## Fermi velocity and density of states near the Fermi level computed for crystals that contain oxygen

For 8 crystals that contain oxygen we compute the Fermi velocity and density of states near the Fermi level with LDA, using CP2K, and collect the results in the table below. The crystal structures used here come from an earlier relaxation with PBEsol. The formula of each crystal fixes its mean atomic mass, so this column is not a computed result.

```
crystal  structure  mean atomic mass (u)  mean Fermi velocity (×10⁵ m/s)  DOS within 0.2 eV of the Fermi level (states/eV per atom)
MnFeSO         R3m                  39.7                           2.869                                                       0.85
NaNiO2        R-3m                  28.4                           1.396                                                       0.56
NaVO2         R-3m                  26.5                           0.926                                                       0.78
FeO       P4_2/mmc                  35.9                           1.722                                                       0.97
CdFeSO         R3m                  54.1                           1.806                                                       0.65
CuO       P4_2/mmc                  39.8                           3.128                                                       0.53
MgFeO2      P4/mmm                  28.0                           4.083                                                       0.42
MgMnO2      P4/mmm                  27.8                           3.505                                                       0.29
```

- Among these crystals, MgFeO2 has the highest Fermi velocity, 4.083 ×10⁵ m/s, and NaVO2 the lowest, 0.926 ×10⁵ m/s.
- The density of states near the Fermi level and the Fermi velocity largely run against each other: where the density of states near the Fermi level is higher, the Fermi velocity is usually lower.
- MnFeSO and NaNiO2 depart from the trend. With a density of states near the Fermi level of 0.85 states/eV per atom, MnFeSO exceeds NaNiO2 (0.56 states/eV per atom), yet the Fermi velocity of MnFeSO, 2.869 ×10⁵ m/s, is higher than that of NaNiO2, 1.396 ×10⁵ m/s.
- A comparison of FeO with NaVO2 gives one more exception. The density of states near the Fermi level is higher for FeO (0.97 states/eV per atom) than for NaVO2 (0.78 states/eV per atom), but the Fermi velocity is higher for FeO (1.722 ×10⁵ m/s) than for NaVO2 (0.926 ×10⁵ m/s).